Calculated minimum optical phonon frequency and mean nearest-neighbour distance of crystals with the wurtzite structure

Calculations with r2SCAN+SOC in the unnamed plane-wave code gave the minimum optical phonon frequency and mean nearest-neighbour distance of 6 crystals with the wurtzite structure, which the table reports.

| crystal | min. optical phonon at Γ (cm⁻¹) | mean nearest-neighbour distance (Å) |
|---|---|---|
| CdTe | 28 | 2.84 |
| CdSe | 34 | 2.65 |
| CdS | 42 | 2.54 |
| InN | 87 | 2.16 |
| GaN | 142 | 1.95 |
| BN | 487 | 1.56 |

Of all entries, CdTe has the largest mean nearest-neighbour distance (2.84 Å) and BN the smallest mean nearest-neighbour distance (1.56 Å). The crystal first in mean nearest-neighbour distance is last in minimum optical phonon frequency, and this reversal holds through the whole table. The series CdS 2.54 Å, CdSe 2.65 Å, CdTe 2.84 Å varies a single element down its group. Each step raises the mean nearest-neighbour distance.